The table below lists the density, elastic constant C11 and elastic constant C13 of 7 crystals of space group P4/mmm. All values were calculated with PET-MAD-S 1.6 in UPET 0.3.1.

```
crystal	density (g/cm³)	C11 (GPa)	C13 (GPa)
Nb6PtRh	10.2	131.07	126.8
NbWCN	11.8	315.26	141.0
TaAl6W	7.2	220.66	52.7
Na2ClF	2.3	61.44	13.2
Li2ClF	2.2	89.84	24.0
ZrNbN2	7.7	365.31	91.9
RbIBr2	2.7	12.12	0.1
```

Among these crystals, NbWCN reaches the highest elastic constant C13. The crystal with the lowest elastic constant C13 is RbIBr2. Where the density is higher, the elastic constant C13 is usually higher too. Compare RbIBr2 with Li2ClF. The density is 2.7 g/cm³ for RbIBr2 and 2.2 g/cm³ for Li2ClF. The elastic constant C13, however, is 0.1 GPa for RbIBr2 and 24.0 GPa for Li2ClF, so it is lower for RbIBr2. The 3 crystals that contain niobium have a mean elastic constant C13 of 119.9 GPa. The others average 22.5 GPa.